Crystals of four elements: effective hole masses

We begin with a table of 17 crystals of four elements and their effective hole masses. The values come from calculations with GLLB-SC, carried out in GPAW 26.7.0. These calculations start from structures that had been relaxed with PBE+D3(BJ), not with the method used for the values themselves. Unlike the other columns, the mean atomic mass does not come from the calculations but from the formula of each crystal.

```
crystal            mean atomic mass (u)  hole mass (mₑ)
GeSn3Se4S4 (P3m1)                 72.74           0.649
W2Mo2Se5S3 (P3m1)                 87.55           0.986
SrPbPI (Pmm2)                    113.17           1.020
WMo3Se5S3 (P3m1)                  80.23           0.988
ZrSnSeS3 (P3m1)                   64.18           0.386
WMoSe2S2 (Cm)                     83.64           0.803
WMoSe2S2 (Pm)                     83.64           0.780
WMoTe2Se2 (P3m1)                 115.49           1.055
TiSn3Se4S4 (P3m1)                 70.68           0.313
WMoSe3S (P3m1)                    91.46           0.874
InSbTeSe2 (R3m)                  104.42           0.515
ZrHfSe2S2 (P3m1)                  81.96           0.396
Al4Te2SeS (P3m1)                  59.27           0.382
W3MoTe2Se6 (P3m1)                114.71           1.007
W3MoSe4S4 (P3m1)                  90.97           0.786
WMo2Se3S3 (Cm)                    78.76           0.791
SrPbAsI (Pmm2)                   124.16           0.827
```

Crystals with a higher mean atomic mass tend to have a larger effective hole mass as well. The tendency is not without exceptions. Compare InSbTeSe2 with WMo3Se5S3: the mean atomic mass of InSbTeSe2, 104.42 u, is higher than the 80.23 u of WMo3Se5S3, and yet the effective hole mass of InSbTeSe2, 0.515 mₑ, is smaller than that of WMo3Se5S3, 0.988 mₑ.

Among the crystals, 3 contain tin. Their mean effective hole mass is 0.449 mₑ, against 0.801 mₑ for the other crystals. The effective hole mass of WMoTe2Se2, 1.055 mₑ, is the largest in the table, while that of TiSn3Se4S4, 0.313 mₑ, is the smallest.